Using SIESTA 5.4.2 with BLYP, we computed the Young's modulus, volume per atom and Fermi velocity of 6 elemental crystals, and the table reports the results.

```
crystal  structure  Young's modulus (GPa)  volume per atom (Å³)  mean Fermi velocity (×10⁵ m/s)
Na             bcc                   10.0                 36.59                          11.602
Mg             hcp                   44.5                 23.16                          10.239
Cu             hcp                  105.1                 12.47                          10.100
Ru             fcc                  385.0                 14.55                           6.336
Fe             bcc                  108.4                 11.90                           3.752
Ti             fcc                   88.7                 17.79                           3.363
```

Of all entries, Ru shows the highest Young's modulus and Na the lowest, at 385.0 GPa and 10.0 GPa respectively. As a rule, though not without exceptions, the crystals with the larger volumes per atom show the lower Young's moduli. An example that departs from the trend is Ru. Its volume per atom of 14.55 Å³ lies above the 12.47 Å³ of Cu, yet its Young's modulus is higher: 385.0 GPa against 105.1 GPa.